# Computed Young's modulus, bulk modulus and mean nearest-neighbour distance: crystals that contain gallium

In this example we computed the Young's modulus, bulk modulus and mean nearest-neighbour distance of 15 crystals that contain gallium. Every calculation used PET-OMAD-S and was run in UPET.

```
crystal               Young's modulus (GPa)  bulk modulus (GPa)  mean nearest-neighbour distance (Å)
AlGaCu6 (Pmm2)                        130.2              132.33                               2.5574
Li2AlGaTe4 (I-4)                       28.7               28.45                               2.6488
Ga2InAsP2 (P4mm)                       78.3               67.00                               2.4932
AlGaIn4P6 (P3m1)                       86.1               69.61                               2.4619
AlGa4P5 (I-4)                         112.2               79.23                               2.3565
Al2GaInSb2As2 (Fmm2)                   71.5               54.26                               2.5443
AlGaSbP (I-4m2)                        85.1               63.02                               2.4605
V2AlGaO8 (P-1)                        221.3              157.33                               1.7902
AlGa2In2N5 (I-4m2)                    193.8              161.24                               1.9853
GaIn3As4 (P-4m2)                       66.3               53.55                               2.5769
TaGa3 (I4/mmm)                        149.7              132.49                               2.6706
Al2Ga2SbAs3 (Pm)                       87.2               60.94                               2.4794
GaIn3N4 (P-43m)                       158.2              140.83                               2.0423
Al3Ga3Sb2As2P2 (Pm)                    84.4               61.48                               2.4396
Sc3GaPb (Pm-3m)                        96.8               55.67                               2.7064
```

When we sorted the crystals by Young's modulus, the bulk modulus mostly rose along with it: where the Young's modulus was higher, the bulk modulus was usually higher too. Not all crystals followed this. Compared with Ga2InAsP2, Sc3GaPb had a higher Young's modulus, 96.8 GPa against 78.3 GPa, and still a lower bulk modulus, 55.67 GPa against 67.00 GPa.

We found a further exception when we compared Al2Ga2SbAs3 with AlGaSbP. The Young's modulus of Al2Ga2SbAs3 was higher, at 87.2 GPa against 85.1 GPa, while its bulk modulus was lower, at 60.94 GPa against 63.02 GPa. Of all the crystals, AlGa2In2N5 had the highest bulk modulus (161.24 GPa), while Li2AlGaTe4 had the lowest (28.45 GPa).